# A look at band gaps across crystals of space group P-3m1

We calculated band gaps for 10 crystals of space group P-3m1 with LDA, using Quantum ESPRESSO, and put the results in the table below. The structures themselves were relaxed beforehand with r2SCAN. The mean atomic mass is fixed by the formula alone and isn't an output of the calculations.

| crystal | mean atomic mass (u) | band gap (eV) |
|---|---|---|
| In4Au3Sn2 | 143 | 0.000 |
| SnPb2S3 | 105 | 0.000 |
| CoCuSn2 | 90 | 0.000 |
| CaZn2Sb2 | 83 | 0.000 |
| TaMoN2 | 76 | 0.000 |
| KIrS2 | 74 | 1.089 |
| NaIrS2 | 70 | 0.920 |
| LiIrS2 | 66 | 0.980 |
| CsRbZrF6 | 47 | 6.836 |
| RbKZrF6 | 37 | 6.730 |

- Crystals with a larger band gap mostly have a lower mean atomic mass.
- KIrS2 and NaIrS2 don't follow the trend. The band gap of KIrS2 is 1.089 eV, that of NaIrS2 0.920 eV, yet KIrS2 has the higher mean atomic mass: 74 u against 70 u.
- Averaged over the 3 crystals that contain tin, band gap comes to 0.000 eV. For all the others it's 2.365 eV.
- Here band gap neither rises nor falls all the way as one element moves down its group: LiIrS2 0.980 eV, NaIrS2 0.920 eV, KIrS2 1.089 eV.